Crystals of two elements: band gap and volume per atom

I calculated the band gap and volume per atom of 10 crystals of two elements with RPBE, running the unnamed code, and set out the values in the table below. I have included the mean atomic mass for reference. It is taken from the formula, not computed. As is typical of RPBE, the calculated volumes are usually a little too large, and the densities correspondingly a little too low.

```
crystal     structure  band gap (eV)  volume per atom (Å³)  mean atomic mass (u)
CdTe      zinc blende           0.60                  38.0                 120.0
InAs      zinc blende           0.00                  30.6                  94.9
PbS         rock salt           0.71                  28.1                 119.6
GaAs      zinc blende           0.07                  24.4                  72.3
TiAl3          I4/mmm           0.00                  16.3                  32.2
Li2S     antifluorite           3.58                  16.1                  15.3
Cu3N        ReO3 type           0.34                  14.5                  51.2
HfN         rock salt           0.00                  12.0                  96.2
LiH         rock salt           3.37                   8.4                   4.0
Be2C     antifluorite           1.16                   6.9                  10.0
```

No crystal in the table exceeds CdTe in volume per atom (38.0 Å³), and none falls below Be2C (6.9 Å³). Looking down the table, I see that the crystals with a larger volume per atom mostly show a higher mean atomic mass too. Consider TiAl3 and HfN. The volume per atom is 16.3 Å³ for TiAl3 and 12.0 Å³ for HfN, so TiAl3 has the larger volume per atom. Its mean atomic mass, however, is lower: 32.2 u, as against 96.2 u.